# Band gaps across crystals of space group C2

This entry collects band gaps of 8 crystals of space group C2. We calculated everything with PBE, using Quantum ESPRESSO. Before these calculations, all structures had been relaxed with r2SCAN. For the mean atomic mass, the formula is all we need, so it isn't a result of the calculations.

| crystal | band gap (eV) | mean atomic mass (u) |
|---|---|---|
| Hf3Si3N8 | 1.9 | 52.27 |
| ZrTiSi3Ge | 0.0 | 49.33 |
| YScSi2O7 | 4.7 | 27.46 |
| Ta2AsPO10 | 3.7 | 44.84 |
| ZrHfTi2Si6Ge2 | 0.0 | 56.60 |
| K2Hg3Ge2S8 | 1.5 | 72.11 |
| HfTiSi3Ge | 0.0 | 63.87 |
| CdGe2SnO7 | 2.0 | 44.40 |

Among the crystals, 3 contain oxygen. Their mean band gap is 3.5 eV, against 0.7 eV for the remaining ones. Band gap and mean atomic mass tend to move in opposite directions here: where the band gap is larger, the mean atomic mass is mostly lower. K2Hg3Ge2S8 and ZrTiSi3Ge don't fit this. The band gap of K2Hg3Ge2S8 is larger (1.5 eV vs. 0.0 eV), but its mean atomic mass of 72.11 u is higher than the 49.33 u of ZrTiSi3Ge.